The table below lists the net spin moment per atom and mean nearest-neighbour distance of 9 crystals that contain dysprosium, calculated with PBEsol in the unnamed plane-wave code.

```
crystal              net moment per atom (μB)  mean nearest-neighbour distance (Å)
DyLuZn17 (R3m)                          0.248                               2.5776
DyMn2Si2 (I4/mmm)                       1.640                               2.4610
LaDyNi2C4 (Amm2)                        0.586                               1.8369
DyAl2 (cubic Laves)                     1.618                               2.9130
DyNbO4 (P2/c)                           0.833                               1.9688
DyZnTl (P6_3/mmc)                       1.588                               2.8826
DyAl (CsCl type)                        2.358                               3.0795
LiDy4Cd2Re (R-3m)                       2.428                               2.9834
DyPt2Si2 (P4/nmm)                       0.940                               2.5534
```

- Crystals with a larger mean nearest-neighbour distance mostly have a larger net spin moment per atom as well.
- For DyLuZn17 and DyMn2Si2, the tendency is reversed. Although DyLuZn17 has the larger mean nearest-neighbour distance (2.5776 Å against 2.4610 Å), its net spin moment per atom of 0.248 μB is smaller than that of DyMn2Si2, 1.640 μB.
- Among these crystals, the largest mean nearest-neighbour distance belongs to DyAl, at 3.0795 Å, and the smallest to LaDyNi2C4, at 1.8369 Å.